**Net spin moment per atom, density and mean nearest-neighbour distance in a set of crystals of space group R-3m**

The net spin moment per atom, density and mean nearest-neighbour distance shown for the following 13 crystals of space group R-3m were obtained by calculation, with PBEsol as the method and the unnamed code as the code. The mean atomic mass comes from the formula of each crystal rather than from the calculations.

| crystal | mean atomic mass (u) | net moment per atom (μB) | density (g/cm³) | mean nearest-neighbour distance (Å) |
|---|---|---|---|---|
| Mg6CuO7 | 22.95 | 0.071 | 4.08 | 2.1028 |
| Zn2Cu3O5 | 40.14 | 0.035 | 7.10 | 2.1058 |
| Cs2NaCoF6 | 46.17 | 0.400 | 4.56 | 2.1986 |
| CoNiCu4 | 61.97 | 0.251 | 7.82 | 2.3374 |
| FeCoNi6 | 58.37 | 0.997 | 9.13 | 2.3920 |
| AlCo | 42.96 | 0.311 | 5.97 | 2.4665 |
| Co3IrW2 | 122.78 | 0.379 | 16.23 | 2.4819 |
| CoRh | 80.92 | 0.901 | 11.04 | 2.4950 |
| FePt | 125.46 | 0.000 | 15.58 | 2.5550 |
| CoPd6Pt | 111.57 | 0.371 | 12.90 | 2.6104 |
| CoW | 121.39 | 0.222 | 15.34 | 2.6219 |
| Rb4MoPbCl12 | 59.47 | 0.105 | 3.49 | 2.6985 |
| LiDySe2 | 81.85 | 1.249 | 6.14 | 2.8000 |

Crystals with a higher mean atomic mass tend to have a larger mean nearest-neighbour distance as well. One exception is Co3IrW2. Its mean atomic mass of 122.78 u is higher than the 59.47 u of Rb4MoPbCl12, but its mean nearest-neighbour distance, 2.4819 Å, is smaller than that of Rb4MoPbCl12, 2.6985 Å. The mean nearest-neighbour distance ranges from 2.1028 Å for Mg6CuO7 to 2.8000 Å for LiDySe2.